### Calculated Fermi velocity and elastic constant C44 for crystals of space group F-43m

This page collects the calculated Fermi velocity and elastic constant C44 of 8 crystals of space group F-43m, obtained with LDA in VASP.

```
crystal   mean Fermi velocity (×10⁵ m/s)  C44 (GPa)
FeCoRuSi                            2.44     126.87
NbNiWMo                             2.66      95.70
Li2AlPd                             8.58      57.51
MnCoAgSn                            3.49      48.15
InAgAuPd                           11.71      72.84
AlNiWMo                             3.10      96.03
Li2PdSb                             8.35      62.57
TiNiWMo                             2.67     100.55
```

At 126.87 GPa, the elastic constant C44 of FeCoRuSi is the highest in the table. At 48.15 GPa, that of MnCoAgSn is the lowest. A higher elastic constant C44 tends to go with a lower Fermi velocity. InAgAuPd goes against this: its elastic constant C44 is higher than that of MnCoAgSn (72.84 GPa against 48.15 GPa), yet its Fermi velocity is higher (11.71 ×10⁵ m/s against 3.49 ×10⁵ m/s).